Calculated product of resistivity and mean free path, density, formation energy and Drude plasma energy of crystals that contain molybdenum

The table lists 14 crystals that contain molybdenum. For each, it gives the product of resistivity and mean free path, density, formation energy and Drude plasma energy. The values were calculated with PBEsol in the unnamed code. A calculation of this kind says nothing on whether a crystal can be made. Some of these are known only on paper.

```
crystal            resistivity × mean free path (×10⁻¹⁶ Ω m²)  density (g/cm³)  formation energy (eV/atom)  Drude plasma energy (eV)
Mo2Si3Ge (P4mm)                                         54.24             7.07                     -0.5007                      2.31
WMoSi4 (P4/mmm)                                         50.04             8.15                     -0.5289                      2.55
TiMoSi (I4_1md)                                         19.69             6.03                      0.1358                      2.76
WMoSiGe (P3m1)                                          18.14            10.48                     -0.1230                      3.60
VMoN (I4_1md)                                           14.57             8.14                     -0.7284                      3.54
Ta2MoN3 (P-6m2)                                         12.15            13.30                     -1.0204                      4.00
RuMoSiC (P3m1)                                          10.21             8.32                     -0.0226                      3.90
AlNiRuMo (P4mm)                                          8.87             8.98                     -0.3063                      4.85
Ti3Ni2Mo (P4/mmm)                                        8.35             7.13                     -0.3076                      4.34
AlRhRuMo (P4mm)                                          7.86             9.88                     -0.4688                      5.93
Ta3Mo2 (I4/mmm)                                          6.68            14.73                     -0.1668                      7.27
WMo2 (P4/mmm)                                            6.66            13.46                     -0.0088                      7.95
TaMoCN (P4/mmm)                                          5.39            12.13                     -0.4991                      8.22
Ti2TaMo3 (P4/mmm)                                        4.78             9.97                     -0.0822                      7.45
```

Mo2Si3Ge had the largest product of resistivity and mean free path in the table, 54.24 ×10⁻¹⁶ Ω m². Ti2TaMo3 had the smallest, 4.78 ×10⁻¹⁶ Ω m². Product of resistivity and mean free path and Drude plasma energy tended to move in opposite directions. A larger product of resistivity and mean free path usually came with a lower Drude plasma energy. The tendency failed for WMoSiGe and VMoN. WMoSiGe had a larger product of resistivity and mean free path (18.14 ×10⁻¹⁶ Ω m² against 14.57 ×10⁻¹⁶ Ω m²). But its Drude plasma energy of 3.60 eV was higher than the 3.54 eV of VMoN. The 5 crystals that contain silicon had a mean product of resistivity and mean free path of 30.46 ×10⁻¹⁶ Ω m². The others averaged 8.37 ×10⁻¹⁶ Ω m².